# Films with (110) faces that contain silver: work function, surface energy and density of states near the Fermi level from calculation

The table lists the calculated work function, surface energy and density of states near the Fermi level of 10 films with (110) faces that contain silver, obtained at the PBE level with VASP.

| crystal | crystal structure | film | work function (eV) | surface energy (J/m²) | DOS within 0.2 eV of the Fermi level (states/eV per atom) |
|---|---|---|---|---|---|
| AgIrRu2(110) | Pmmm | 6.7 Å | 4.95 | 1.798 | 1.45 |
| AlAgRhRu(110) | F-43m | 6.6 Å | 4.76 | 1.548 | 1.26 |
| Al2CoAg(110) | P4/mmm | 8.2 Å | 4.69 | 1.390 | 0.51 |
| Fe2CoAg(110) | Pmmm | 8.6 Å | 4.64 | 1.537 | 1.04 |
| CdAg2(110) | Immm | 9.8 Å | 4.38 | 0.629 | 0.35 |
| Ag(110) | fcc | 13.2 Å | 4.14 | 0.841 | 0.28 |
| AgPb(110) | CsCl type | 10.4 Å | 4.00 | 0.401 | 0.52 |
| ScAg2(110) | I4/mmm | 7.6 Å | 3.98 | 1.060 | 0.82 |
| ScAg(110) | CsCl type | 4.9 Å | 3.57 | 1.103 | 1.28 |
| YInAg(110) | I4mm | 7.4 Å | 3.46 | 0.689 | 0.70 |

The largest work function belonged to AgIrRu2(110) (4.95 eV), the smallest to YInAg(110) (3.46 eV). The work function and the surface energy tended to go up together in this table.

A counterexample came from CdAg2(110) and ScAg(110): with 4.38 eV the work function of CdAg2(110) was larger than the 3.57 eV of ScAg(110), but its surface energy of 0.629 J/m² was lower than 1.103 J/m². The expected order also failed to hold for AgPb(110) and YInAg(110). It was AgPb(110) that had the larger work function, 4.00 eV against 3.46 eV, but the surface energy of AgPb(110) was lower, 0.401 J/m² against 0.689 J/m² for YInAg(110). The work function hardly separated AgPb(110) from ScAg2(110) (4.00 eV against 3.98 eV). The surface energy did, at 0.401 J/m² against 1.060 J/m².